The table lists the mean nearest-neighbour distance, formation energy and c-axis Drude plasma energy of 16 crystals that contain silver, calculated with PBE in VASP.

```
crystal	structure	mean nearest-neighbour distance (Å)	formation energy (eV/atom)	c-axis Drude plasma energy (eV)
TiAl2Ag	R3m	2.817	-0.070	2.034
TaCo2Ag	P4/mmm	2.626	0.090	2.174
Ti2AlAg	P4/mmm	2.823	-0.191	3.008
ScAg2	I4/mmm	2.931	-0.308	4.156
YAg2	I4/mmm	3.045	-0.337	4.169
LuAg2	I4/mmm	3.007	-0.316	4.679
Ni3Ag2Au	P-3m1	2.637	0.214	4.694
AgW4	I4/m	2.746	0.476	5.062
NiCu2Ag	P4mm	2.545	0.109	5.752
In3Ag	P4/mmm	3.115	0.007	6.962
Ag2AuSb	P3m1	2.935	0.118	7.045
Li2MgAg3	P-3m1	2.769	-0.235	7.132
Al3CuAg	R3m	2.706	-0.025	7.565
LiAg	I4_1/amd	2.807	-0.226	7.674
Al3Ag	P4/mmm	2.861	-0.026	7.944
AgSn2	R-3m	3.063	0.084	8.471
```

At the extremes of c-axis Drude plasma energy lie AgSn2, with 8.471 eV, and TiAl2Ag, with 2.034 eV. The c-axis Drude plasma energy and the formation energy show no clear relation in this table.